The table covers 10 crystals that contain iron. Each row gives the degree of spin polarisation near the Fermi level and Fermi velocity as calculated with SCAN in GPAW. These runs start from structures that had already been relaxed with PBE.

```
crystal    structure  degree of spin polarisation (%)  mean Fermi velocity (×10⁵ m/s)
FePd          P4/mmm                               58                            5.40
FeNi       CsCl type                               78                            3.23
FeGe     zinc blende                               24                            5.71
FePt          P4/mmm                               55                            5.59
FePt       CsCl type                               71                            3.81
FeGe       NiAs type                               24                            4.45
VFeCoGe        F-43m                               90                            2.59
FeNi          P4/mmm                               55                            5.40
FePd       CsCl type                               71                            3.60
FeCo       CsCl type                               22                            6.66
```

The Fermi velocity and the degree of spin polarisation near the Fermi level tend to move in opposite directions in this table. An exception to this is FePt (P4/mmm) compared with FeGe (NiAs type). Its Fermi velocity is higher (5.59 ×10⁵ m/s against 4.45 ×10⁵ m/s), and still its degree of spin polarisation near the Fermi level (55 %) is higher than that of FeGe (NiAs type) (24 %). The extremes of the degree of spin polarisation near the Fermi level are VFeCoGe at 90 % and FeCo at 22 %.